Here we compare 10 point defects in crystals that contain gallium. For each, the table gives the outward shift of the neighbours, maximum shift of a host atom and defect formation energy. These were calculated with r2SCAN, using VASP 6.6.1.

```
crystal      crystal structure                                                       defect  mean outward shift of neighbours (Å)  max. shift of a host atom (Å)  defect formation energy (eV)
Al3Ga2Sb5                  R3m                   Sb vacancy (site 2 of 5), cell of 29 atoms                                -0.311                           0.82                          3.92
GaB5As6                   Pmm2                    B vacancy (site 3 of 3), cell of 23 atoms                                 0.059                           0.13                          2.33
Ga3Sb2As                 I-4m2           Sb-on-Ga antisite (next to 4 Sb), cell of 30 atoms                                 0.264                           0.26                          2.28
YGa2                    P6/mmm                           Ga-on-Y antisite, cell of 24 atoms                                 0.054                           0.12                          1.66
Ga2In2SbAs3                R3m  Ga-on-As antisite (next to 3 Ga and 1 In), cell of 32 atoms                                -0.066                           0.12                          1.53
Ga2AsN                     R3m                   Ga vacancy (4-fold site), cell of 27 atoms                                 0.131                           0.45                          1.05
GaInO3                     R3c                          In-on-Ga antisite, cell of 40 atoms                                 0.116                           0.15                          0.93
Ga3Pt5                    Cmmm         Pt vacancy (next to 6 Ga and 7 Pt), cell of 31 atoms                                -0.074                           0.18                         -0.09
Ga2In3As5                  R3m            Ga-on-In antisite (site 2 of 3), cell of 30 atoms                                -0.137                           0.17                         -0.16
AlGaIn2AsP3               Amm2                          Al-on-In antisite, cell of 32 atoms                                -0.140                           0.15                         -0.68
```

Of all crystals in the table, the Sb vacancy in Al3Ga2Sb5 has the highest defect formation energy, at 3.92 eV. The lowest defect formation energy belongs to the Al-on-In antisite in AlGaIn2AsP3, at -0.68 eV. For these crystals, the defect formation energy and the outward shift of the neighbours appear unrelated. The 3 crystals that contain antimony have a mean defect formation energy of 2.58 eV. The others have a mean of 0.72 eV.

Each defect is neutral. The reference for its energy is exchange of atoms with the pure elements.